Calculated values of density and volume per atom for 9 crystals that contain rhodium are collected in the table. The calculations used PBEsol in VASP. The mean atomic mass is not a result of the calculations but follows directly from the formula.

| crystal | structure | density (g/cm³) | volume per atom (Å³) | mean atomic mass (u) |
|---|---|---|---|---|
| AuRh | P4/mmm | 16.411 | 15.2 | 149.94 |
| NaPtRhBi | F-43m | 12.461 | 17.7 | 132.49 |
| Cu2Rh | I4/mmm | 10.434 | 12.2 | 76.67 |
| Al5RhW2 | P4/mmm | 8.518 | 14.8 | 75.69 |
| Co3Rh | P-6m2 | 10.194 | 11.4 | 69.93 |
| Al2CuRh2 | P3m1 | 7.279 | 14.8 | 64.67 |
| ScCo3Rh3P4 | Pm | 7.958 | 12.4 | 59.49 |
| Al4CoNi2Rh | P4/mmm | 6.679 | 12.0 | 48.39 |
| MgRh4O8 | R3m | 6.176 | 11.7 | 43.38 |

A tendency is clear: where the volume per atom is larger, the mean atomic mass is mostly higher too. Al2CuRh2 runs against this: its volume per atom is larger than that of Cu2Rh (14.8 Å³ against 12.2 Å³), yet its mean atomic mass, 64.67 u, is lower than the 76.67 u of Cu2Rh. Looking at the volume per atom alone, the range runs from 11.4 Å³ for Co3Rh to 17.7 Å³ for NaPtRhBi. For the 3 crystals that contain cobalt, the mean volume per atom comes to 11.9 Å³. The other crystals give a mean of 14.4 Å³.